Formation energy and mean nearest-neighbour distance of crystals of space group I4_1/amd

For 16 crystals of space group I4_1/amd, we calculated the formation energy and mean nearest-neighbour distance with MACE-MPA-0, running MACE. Here is what came out. The mean atomic mass is given by the formula of each crystal and is not an output of the calculations.

```
crystal  formation energy (eV/atom)  mean atomic mass (u)  mean nearest-neighbour distance (Å)
LuPO4                         -3.24                    45                                1.675
LiAlO2                        -2.81                    16                                1.909
SnSiO4                        -2.23                    35                                1.723
Sc2O                          -2.06                    35                                2.227
CaCu2O2                       -1.51                    40                                1.947
SrCu2O2                       -1.48                    49                                1.978
BaCu2O2                       -1.43                    59                                2.014
BiO2                          -1.15                    80                                2.243
TiB2                          -1.03                    23                                1.944
ScGaN2                        -0.96                    36                                2.088
TiSe2                         -0.94                    69                                2.544
GaAlN2                        -0.62                    31                                2.046
TiAl2                         -0.43                    34                                2.722
Al2Ni                         -0.41                    38                                2.496
ReB                           -0.10                    99                                2.023
TiTa                           0.07                   114                                2.828
```

The mean nearest-neighbour distance is largest for TiTa and smallest for LuPO4, with values of 2.828 Å and 1.675 Å. As a rough rule here, the larger the mean nearest-neighbour distance, the higher the formation energy. Compare Sc2O with TiB2. The mean nearest-neighbour distance is larger for Sc2O (2.227 Å against 1.944 Å), but the formation energy of Sc2O is lower (-2.06 eV/atom against -1.03 eV/atom).